This table collects the minimum direct gaps of 13 crystals of two elements. The values come from PBE calculations carried out in SIESTA. Relaxation of the structures was done separately, with PBEsol, before the present calculations. The column of mean atomic mass derives from composition alone.

```
crystal    structure  mean atomic mass (u)  minimum direct gap (eV)
In2Te3          P6_1                 122.5                      0.9
InP      zinc blende                  72.9                      0.8
HfO2        P4_2/nmc                  70.2                      4.8
WO3           P2_1/c                  58.0                      1.3
NbN           I4_1md                  53.5                      0.7
ZrO2        P4_2/mnm                  41.1                      3.5
Ge3N4           P31c                  39.1                      2.3
Nb2O5           C2/c                  38.0                      2.6
Si4Ge           R-3m                  37.0                      1.3
TiO2        I4_1/amd                  26.6                      2.5
Al2O3           Pnma                  20.4                      3.6
SiO2          P6_222                  20.0                      5.8
SiO2              C2                  20.0                      6.1
```

- Crystals with a larger minimum direct gap tend to have a lower mean atomic mass.
- An exception is HfO2. With a larger minimum direct gap than Si4Ge (4.8 eV and 1.3 eV), it has the higher mean atomic mass (70.2 u and 37.0 u).
- For the 8 entries that contain oxygen, the mean minimum direct gap comes to 3.8 eV. For the rest it is 1.2 eV.
- No crystal in the table exceeds the minimum direct gap of SiO2 (C2), which is 6.1 eV. None falls below that of NbN, which is 0.7 eV.